Summary of density and formation energy for crystals that contain indium

Listed are 19 crystals that contain indium with their density and formation energy, as calculated by rVV10 in the unnamed code.

| crystal | density (g/cm³) | formation energy (eV/atom) |
|---|---|---|
| InB3P4 (Amm2) | 2.9 | 0.417 |
| InB5PN5 (P3m1) | 3.4 | -0.167 |
| Al2InP3 (P3m1) | 3.6 | 0.118 |
| InB2PN2 (Cm) | 3.6 | -0.195 |
| In2SiS3 (P-1) | 3.7 | -0.620 |
| In2B4AsN5 (Cm) | 3.9 | -0.402 |
| InB2N3 (Amm2) | 4.2 | -0.320 |
| ScInP2 (P4/mmm) | 4.4 | -0.639 |
| GaInSeS2 (Cmc2_1) | 4.5 | -0.665 |
| In2ICl (Amm2) | 4.7 | -0.877 |
| InPbAsI2 (P-6m2) | 5.1 | -0.407 |
| InSe (P6_3/mmc) | 5.2 | -0.478 |
| InSe (P-6m2) | 5.2 | -0.480 |
| InTe (P-6m2) | 5.4 | -0.294 |
| AlInSbN (Cm) | 5.4 | -0.190 |
| GaInO3 (Cmc2_1) | 6.0 | -1.775 |
| In2Ge2Te5 (P-3m1) | 6.1 | -0.169 |
| GaInSbN (R3m) | 6.3 | -0.058 |
| InBiSe3 (R3m) | 6.6 | -0.421 |

The density and the formation energy do not appear to be related in any clear way here.